### Computed band gap and surface energy across films that contain gallium

Listed are 10 films that contain gallium together with their band gap and surface energy. The numbers come from calculations with PBEsol, run in Quantum ESPRESSO.

```
crystal             crystal structure    film  band gap (eV)  surface energy (J/m²)
GaBi(110)                 zinc blende  13.4 Å           0.00                  0.420
V4GaS8(001)                     F-43m   4.8 Å           0.00                  0.452
Ga5As3P2(010)                      Cm   5.9 Å           0.20                  0.798
Sc2AlGaN4(110)                 P4/mmm   6.5 Å           0.30                  1.119
GaIn3N4(010)                       Cm   5.2 Å           0.48                  1.512
ScGaN2(11-20)                    R-3m   7.8 Å           0.77                  2.402
AlGa2P3(100)                       C2  17.3 Å           1.02                  0.973
LiGaS2(11-20)                    P3m1  11.4 Å           1.58                  0.269
Al2GaInSb2P2(010)                  Cm   4.1 Å           1.60                  0.443
Al3Ga2As3P2(11-20)                R3m   4.0 Å           1.80                  0.671
```

There is no clear trend linking the surface energy to the band gap in this set. Among these crystals, 4 contain aluminium. Their mean band gap is 1.18 eV, while the rest have a mean band gap of 0.51 eV.